# Calculated band gap and density for crystals that contain aluminium

For 9 crystals that contain aluminium, the band gap and density given below were obtained from PBE calculations performed in the unnamed plane-wave code. The mean atomic mass is not a result of the calculations but follows directly from the chemical formula.

```
crystal   structure  band gap (eV)  density (g/cm³)  mean atomic mass (u)
Al3GaSb4       Pmm2            0.7             4.40                 79.71
Al3S4I         Pmm2            0.6             2.22                 42.01
Al2Ga3N5     I4/mmm            1.2             6.00                 33.32
Ca2Al2O      P6/mmm            0.0             2.00                 30.02
Al5GaN6       P-3m1            3.1             4.62                 24.06
Al3Si2N3       Pmm2            0.0             2.95                 22.39
AlN            Fdd2            3.2             3.48                 20.49
AlC           P-3m1            0.0             2.66                 19.50
AlH7         I4/mmm            0.0             1.15                  4.25
```

The 4 crystals that contain nitrogen have a mean band gap of 1.9 eV, the others one of 0.3 eV. Across the table, density and band gap tend to increase together: crystals with a higher density mostly have a larger band gap. The tendency does not hold for Al2Ga3N5 relative to AlN: with 6.00 g/cm³ against 3.48 g/cm³, Al2Ga3N5 has the higher density, but its band gap of 1.2 eV is smaller than that of AlN, 3.2 eV. A similar departure occurs for Al3Si2N3 and Al3S4I. Although Al3Si2N3 has the higher density (2.95 g/cm³, compared with 2.22 g/cm³ for Al3S4I), the band gap of Al3Si2N3 is smaller, at 0.0 eV against 0.6 eV.